Here are 18 crystals of three elements. The columns show mean nearest-neighbour distance and band gap. These are calculated values. The method is LAK, and the program is VASP. The mean atomic mass comes straight from the chemical formula. It is not part of the calculations.

| crystal | mean nearest-neighbour distance (Å) | band gap (eV) | mean atomic mass (u) |
|---|---|---|---|
| Sr3P2O8 (R-3m) | 1.76 | 6.49 | 34.83 |
| SrIBr (P4/nmm) | 3.35 | 3.53 | 98.14 |
| MgCdS2 (P3m1) | 2.49 | 2.72 | 50.21 |
| Al4SbAs3 (P-43m) | 2.53 | 1.42 | 56.81 |
| K4CdP2 (R-3m) | 2.92 | 1.21 | 47.25 |
| MgGeP2 (I-42d) | 2.40 | 2.12 | 39.72 |
| SiGeSn2 (C2/m) | 2.58 | 0.00 | 84.53 |
| Li3SbS4 (I-43m) | 2.53 | 2.71 | 33.85 |
| Fe3Co2Pt (P4/mmm) | 2.53 | 0.00 | 80.08 |
| SiGe2Pb3 (P3m1) | 2.79 | 0.00 | 132.49 |
| KHBr2 (I4/mcm) | 2.13 | 5.27 | 49.98 |
| B2SbP (R3m) | 2.05 | 0.82 | 43.59 |
| BaPd2P2 (P4/mmm) | 2.63 | 0.00 | 82.42 |
| In2AsN (P-4m2) | 2.37 | 0.00 | 79.64 |
| W3MoO12 (I4mm) | 1.82 | 0.75 | 52.47 |
| Si2GeC (P3m1) | 2.07 | 0.00 | 35.20 |
| CdHg2Se3 (P3m1) | 2.72 | 0.00 | 125.08 |
| NbCo2Ag (Heusler) | 2.64 | 0.00 | 79.66 |

The mean atomic mass tends to follow the mean nearest-neighbour distance. Crystals whose mean nearest-neighbour distance is larger mostly have a mean atomic mass that is higher. Li3SbS4 and W3MoO12 break this trend. Li3SbS4 has the larger mean nearest-neighbour distance of the two, 2.53 Å against 1.82 Å. Yet its mean atomic mass is lower: 33.85 u against 52.47 u. A similar mean nearest-neighbour distance does not mean a similar mean atomic mass. SiGeSn2 has 2.58 Å and Li3SbS4 has 2.53 Å. Yet their mean atomic mass values are 84.53 u and 33.85 u.